# Effective electron mass and band gap in crystals that contain indium

Here we collect the effective electron mass and band gap of 7 crystals that contain indium. The values come from calculations with PBEsol, run in GPAW 26.7.0. All structures were first relaxed with PBE. The calculations here used those structures. The column for mean atomic mass does not come from the calculations. It is taken from the formula.

| crystal | electron mass (mₑ) | mean atomic mass (u) | band gap (eV) |
|---|---|---|---|
| ScIn5N6 (Cm) | 0.065 | 58.6 | 0.33 |
| AlInP2 (P3m1) | 0.377 | 50.9 | 1.04 |
| Al3Ga3In2N8 (Cm) | 0.168 | 39.5 | 1.26 |
| ScGa2InO6 (P-3m1) | 0.278 | 39.5 | 1.86 |
| AlGa2InS6 (Cm) | 0.155 | 47.4 | 1.02 |
| ScIn3O6 (R-3) | 0.233 | 48.5 | 1.74 |
| AlInCu2Se4 (P-3m1) | 0.126 | 73.1 | 0.38 |

In most cases, a larger effective electron mass comes with a larger band gap. An exception is AlInP2. Its effective electron mass of 0.377 mₑ is larger than the 0.233 mₑ of ScIn3O6. Its band gap of 1.04 eV is smaller than the 1.74 eV of ScIn3O6. The smallest band gap belongs to ScIn5N6 (0.33 eV). The largest belongs to ScGa2InO6 (1.86 eV).

PBEsol usually gives band gaps that are smaller than measured. Whether every crystal here can be made is not shown by these calculations. Some have only been described on paper.